### Crystals that contain silicon: Poisson's ratio, elastic constant C44 and longitudinal speed of sound

This table covers 11 crystals that contain silicon. Its columns hold the Poisson's ratio, elastic constant C44 and longitudinal speed of sound, which we obtain from optB88-vdW calculations in CP2K.

```
crystal     structure  Poisson's ratio  C44 (GPa)  longitudinal speed of sound (km/s)
ZrSiS          P4/nmm            0.222       87.2                                 7.1
CoSi2        fluorite            0.338       76.9                                 7.0
SiGe      zinc blende            0.188       68.2                                 6.2
NiSi2        fluorite            0.349       61.2                                 6.4
SiSn      zinc blende            0.208       46.3                                 4.9
LiInSi   half-Heusler            0.177       42.5                                 5.0
TaSi        rock salt            0.300       38.0                                 5.0
HgSiPN           P3m1            0.299       28.0                                 4.7
ZrSiTe         P4/nmm            0.193       27.3                                 4.2
AuSi        NiAs type            0.428        5.8                                 3.5
HgSiBiN          P3m1            0.415        0.5                                 2.8
```

The elastic constant C44 and the longitudinal speed of sound mostly go up together in this table. Compare SiSn and TaSi. The elastic constant C44 of SiSn is higher, 46.3 GPa against 38.0 GPa, but its longitudinal speed of sound is lower: 4.9 km/s against 5.0 km/s.